## Mean nearest-neighbour distance and minimum direct gap for a set of crystals of space group P-3m1 that contain bromine

We calculated the mean nearest-neighbour distance and minimum direct gap of 12 crystals of space group P-3m1 that contain bromine with PBEsol in VASP 6.6.1, and the table summarizes the results.

```
crystal,mean nearest-neighbour distance (Å),minimum direct gap (eV)
Cs3BrCl2,3.5396,4.55
K3BrCl2,3.1580,4.53
Rb3BrCl2,3.3045,4.43
CsRbBr2,3.4829,4.23
Na3BrCl2,2.8368,4.17
Cs2NaBr3,3.3308,3.98
Cs2MgCdBr6,2.9083,3.24
K2AgBr3,3.0633,2.39
Li2CuBr3,2.6670,2.04
Rb2CuSbBr6,2.9116,1.51
Na2CuBr3,2.8029,1.38
Rb4TiPtBr12,2.7221,1.32
```

The mean nearest-neighbour distance and the minimum direct gap tend to go together in this table: a larger mean nearest-neighbour distance usually comes with a larger minimum direct gap. Compare K2AgBr3 with Na3BrCl2. Although K2AgBr3 has the larger mean nearest-neighbour distance (3.0633 Å versus 2.8368 Å), its minimum direct gap of 2.39 eV is smaller than the 4.17 eV of Na3BrCl2. Cs2MgCdBr6 and Rb2CuSbBr6 have nearly the same mean nearest-neighbour distance (2.9083 Å and 2.9116 Å) but clearly different minimum direct gaps: 3.24 eV and 1.51 eV.